The following minimum optical phonon frequency, density and maximum zone-centre phonon frequency without LO shift of 6 crystals that contain copper were calculated with the unnamed plane-wave code at the HSE12s level.

```
crystal            min. optical phonon at Γ (cm⁻¹)  density (g/cm³)  max. phonon at Γ, no LO shift (cm⁻¹)
Al3NiCu2 (P4/mmm)                           118.19              5.8                                 361.3
Cu2ZnSnS4 (I-4)                              75.32              4.5                                 360.4
GaCu7 (Fm-3m)                                98.74              8.6                                 226.7
Al2NiCu (Heusler)                           138.73              5.9                                 312.1
Cu7Ge (Fm-3m)                                94.61              8.6                                 225.7
AlGaCu2O4 (R-3m)                             58.29              5.8                                 824.2
```

AlGaCu2O4 has the highest maximum zone-centre phonon frequency without LO shift in the table (824.2 cm⁻¹), and Cu7Ge has the lowest maximum zone-centre phonon frequency without LO shift (225.7 cm⁻¹). The density tends to run against the maximum zone-centre phonon frequency without LO shift: a higher maximum zone-centre phonon frequency without LO shift usually comes with a lower density. Compare AlGaCu2O4 with Cu2ZnSnS4: the maximum zone-centre phonon frequency without LO shift is 824.2 cm⁻¹ against 360.4 cm⁻¹, while the density is 5.8 g/cm³ against 4.5 g/cm³, so the density of AlGaCu2O4 is higher despite its higher maximum zone-centre phonon frequency without LO shift.